Crystals that contain mercury compared by densities of states near the Fermi level

For 18 crystals that contain mercury, the densities of states near the Fermi level listed here come from calculations with PBEsol, carried out in GPAW 26.7.0. The crystal structures used here had previously been brought to equilibrium with PBE. One column stands apart: the mean atomic mass is read off the formula, not obtained from the calculations. Whether all of these crystals can be produced is a question such calculations leave open. Some of them are, for now, purely hypothetical.

| crystal | mean atomic mass (u) | DOS within 0.2 eV of the Fermi level (states/eV per atom) |
|---|---|---|
| CdCo2Hg (Heusler) | 107.72 | 2.09 |
| GaNi3Hg2 (P4/mmm) | 107.83 | 0.57 |
| Hg3Bi2 (P-3m1) | 203.95 | 0.34 |
| Ga2Hg3Pt3 (Pm) | 165.81 | 0.37 |
| ZnHgBiBr (P3m1) | 138.71 | 0.20 |
| Cd3Hg3P4 (P-42m) | 106.29 | 0.29 |
| GaHg (P2_13) | 135.16 | 0.44 |
| HgSiBiN (P3m1) | 112.92 | 0.16 |
| LaHg (CsCl type) | 169.75 | 1.46 |
| HgPd (P2_13) | 153.50 | 0.44 |
| K2HgSnCl6 (P4/mmm) | 61.02 | 0.08 |
| VInHg2As4 (I-4) | 108.33 | 0.29 |
| AgHg (P2_13) | 154.23 | 0.28 |
| Li2Hg2Sn2Sb3As (Fmm2) | 109.27 | 0.22 |
| SrHg (CsCl type) | 144.11 | 0.68 |
| LiHgSnSb2 (P-4m2) | 113.95 | 0.30 |
| Zn2HgSbP (P4mm) | 96.82 | 0.36 |
| RbHgSe (Cmcm) | 121.68 | 1.13 |

Of all the crystals listed, CdCo2Hg has the highest density of states near the Fermi level, namely 2.09 states/eV per atom, and K2HgSnCl6 the lowest, namely 0.08 states/eV per atom. Knowing the density of states near the Fermi level of a crystal here says little about its mean atomic mass, as the two do not follow each other in any clear way.